We calculated the band gaps of 14 crystals that contain beryllium with HSE06@PBE, using GPAW, and collect the values below. Structures used here come from earlier relaxations with PBEsol. The mean atomic mass column is computed from the chemical formula alone.

```
crystal	mean atomic mass (u)	band gap (eV)
MgZn2Be2O5 (Cm)	25	4.172
Zn3BeO4 (I-42m)	34	3.429
BeCdSeS (R3m)	58	2.907
ZnBe2CdTe3Se (Cm)	82	2.438
Mg2Zn3BeTe6 (P3m1)	85	2.418
ZnBeTe2 (P-4m2)	82	2.395
Zn4Be2TeSe3S2 (Cm)	59	2.348
BeCdO2 (Pmn2_1)	38	2.296
Zn2Be2Te3S (Cm)	70	2.123
ZnBeCdSe3 (P3m1)	71	2.093
ZnBeGeSnP4 (I-4)	49	1.771
CaBe2P2 (P-3m1)	24	1.479
LiBeSb (P6_3mc)	46	1.304
CaBe2Sb2 (P-3m1)	60	0.802
```

The band gap spans from 0.802 eV for CaBe2Sb2 to 4.172 eV for MgZn2Be2O5. Sorting the crystals by mean atomic mass gives no recognizable pattern in the band gap. Averaged over the 3 crystals that contain oxygen, the band gap is 3.299 eV. The remaining crystals average 2.007 eV. For Zn4Be2TeSe3S2 the mean atomic mass is 59 u and the band gap 2.348 eV. For CaBe2Sb2 the values are 60 u and 0.802 eV, close in the first and clearly different in the second.